# Table of crystals that contain gallium with band gaps

For 11 crystals that contain gallium I calculated the band gaps with LAK, using VASP, and collected the results in the table below. Before these calculations, the structures had been relaxed with a different method, r2SCAN. The mean atomic mass is listed for reference. It is fixed by the composition, not computed.

```
crystal,mean atomic mass (u),band gap (eV)
Hf3Ga2 (P4/mbm),135.0,0.000
GaInSb2 (R-3m),107.0,0.000
GaInAs2 (P3m1),83.6,0.444
ZrGa2 (Cmcm),76.9,0.000
GaInP2 (P3m1),61.6,1.498
Ca5Ga2As6 (Pbam),60.7,0.645
ScAl2GaAs4 (I4/mmm),58.5,0.000
Lu2Sc2Ga2InN7 (Imm2),56.6,1.694
Ga2InN3 (C222_1),49.4,1.512
Al5GaAs3P3 (P3m1),43.5,1.888
Sc3Ga2InN6 (C2/c),39.4,2.218
```

The 3 crystals that contain nitrogen have a mean band gap of 1.808 eV, and the rest have a mean of 0.559 eV. On the whole, mean atomic mass and band gap move in opposite directions here. Where the mean atomic mass is higher, the band gap is usually smaller. Compare GaInAs2 with ScAl2GaAs4. Although GaInAs2 has the higher mean atomic mass, 83.6 u against 58.5 u, its band gap of 0.444 eV is larger than that of ScAl2GaAs4, 0.000 eV.